### Calculated Poisson's ratio, density of states near the Fermi level, product of resistivity and mean free path and longitudinal speed of sound for crystals with the bcc structure

This table holds the Poisson's ratio, density of states near the Fermi level, product of resistivity and mean free path and longitudinal speed of sound of 7 crystals with the bcc structure, calculated with PBE in GPAW.

| crystal | Poisson's ratio | DOS within 0.2 eV of the Fermi level (states/eV per atom) | resistivity × mean free path (×10⁻¹⁶ Ω m²) | longitudinal speed of sound (km/s) |
|---|---|---|---|---|
| K | 0.35 | 0.74 | 22.1 | 2.426 |
| W | 0.29 | 0.45 | 8.6 | 5.161 |
| Mo | 0.30 | 0.64 | 6.0 | 6.412 |
| Cr | 0.29 | 0.70 | 6.0 | 7.575 |
| Fe | 0.31 | 0.96 | 5.5 | 6.167 |
| Nb | 0.41 | 1.53 | 4.0 | 5.001 |
| V | 0.40 | 1.81 | 3.5 | 6.117 |

The density of states near the Fermi level ranges from 0.45 states/eV per atom for W to 1.81 states/eV per atom for V. Sorting by density of states near the Fermi level roughly sorts by Poisson's ratio too, since higher densities of states near the Fermi level tend to come with higher Poisson's ratios. I note Cr against Mo as an exception: the density of states near the Fermi level is 0.70 states/eV per atom vs. 0.64 states/eV per atom, so the density of states near the Fermi level of Cr is higher, while its Poisson's ratio, 0.29, is lower than the 0.30 I get for Mo.